**Minimum direct gaps, crystals of space group Cmcm**

Listed below are 14 crystals of space group Cmcm. Their minimum direct gaps were calculated in FLEUR with PBE. Geometries come from a relaxation with PBEsol. Mean atomic mass follows from the formula, not from the calculations.

```
crystal    minimum direct gap (eV)  mean atomic mass (u)
Si                            0.57                  28.1
Al2SnO5                       3.42                  31.6
NaNbO3                        1.87                  32.8
MgZr2O5                       4.48                  35.8
CaTi2PbO6                     1.20                  43.9
Hf3N2O3                       3.45                  76.4
BaBiClO2                      3.34                  82.8
CsCu2Br3                      1.57                  83.3
CsAgO                         1.48                  85.6
BaLuIO2                       2.85                  94.2
PbBiClO2                      2.05                  96.7
BaBiIO2                       3.29                 101.0
CsCu2I3                       1.97                 106.8
CsAuO                         1.65                 115.3
```

In this table, minimum direct gap does not follow mean atomic mass in any clear way. Minimum direct gap ranges from 0.57 eV for Si to 4.48 eV for MgZr2O5. Despite close mean atomic mass values of 82.8 u and 83.3 u, BaBiClO2 and CsCu2Br3 differ clearly in minimum direct gap: 3.34 eV and 1.57 eV. Crystals that contain oxygen (11 of them) average 2.64 eV in minimum direct gap, against 1.37 eV for the others.